Below are 10 films with (010) faces. For each one the table gives the surface energy and mean nearest-neighbour distance, as calculated with PET-OMat-S in UPET 0.3.1.

| crystal | crystal structure | film | surface energy (J/m²) | mean nearest-neighbour distance (Å) |
|---|---|---|---|---|
| MoCS(010) | Cmc2_1 | 10.1 Å | -0.55 | 1.8818 |
| GeSnN2(010) | Ima2 | 7.8 Å | 0.93 | 1.9250 |
| TaWN2(010) | Cm | 7.6 Å | 1.25 | 2.0006 |
| SiGe3SnPb2C(010) | Amm2 | 12.4 Å | 0.63 | 2.3822 |
| MnIrSi(010) | Pnma | 3.9 Å | 2.11 | 2.4331 |
| AlNiCu(010) | Imm2 | 5.0 Å | 1.92 | 2.4805 |
| BaSeS(010) | Cc | 9.8 Å | 0.48 | 2.5591 |
| HfTiGe2(010) | Amm2 | 5.7 Å | 1.51 | 2.6812 |
| NaLiGa8(010) | C2/m | 8.4 Å | 0.50 | 2.6855 |
| Y3Ru(010) | Pnma | 13.6 Å | 0.77 | 2.8045 |

For these crystals, surface energy and mean nearest-neighbour distance do not follow each other in any clear way. The table spans surface energy values from -0.55 J/m² for MoCS(010) up to 2.11 J/m² for MnIrSi(010).